# Minimum optical phonon frequency and band gap of crystals that contain lead

The minimum optical phonon frequency and band gap of 13 crystals that contain lead are tabulated below. I obtained them from calculations with PBE, carried out in the unnamed code.

```
crystal      structure  min. optical phonon at Γ (cm⁻¹)  band gap (eV)
ZrNbPb2O6        Fm-3m                           −102.2            0.0
BaNb2PbO6       P4/mmm                            −32.9            0.0
Fe3Pb            Fm-3m                            145.0            0.0
ZnCu2PbS4          I-4                             71.5            0.0
La3Pb       Cu3Au type                             72.3            0.0
SrGe2PbO6       P4/mmm                             47.5            0.0
ZnPbTe2          P-4m2                             34.0            0.4
Tl2SnPbI6       P4/mmm                            −37.9            0.8
SrSn2PbO6        I-42m                            −99.7            1.4
CaPb2Cl6        I4/mmm                            −49.8            2.5
LaTaPb2O6         Amm2                             32.5            2.7
ScPb2SbO6        Fm-3m                           −137.9            2.7
SrHfSnPbO6        Pmmm                           −146.8            3.2
```

In general, a larger band gap goes with a lower minimum optical phonon frequency in this set, with some exceptions. I find that LaTaPb2O6 and ZrNbPb2O6 break the tendency. LaTaPb2O6 has the larger band gap (2.7 eV to 0.0 eV), while its minimum optical phonon frequency, 32.5 cm⁻¹, is higher than that of ZrNbPb2O6, −102.2 cm⁻¹. I split the table into the 3 crystals that contain tin and the remainder. The mean minimum optical phonon frequency is −94.8 cm⁻¹ in the first group and 8.0 cm⁻¹ in the second. Negative entries in the phonon table are imaginary frequencies, not real negative ones. I read each of them as a sign that the structure is unstable in this form.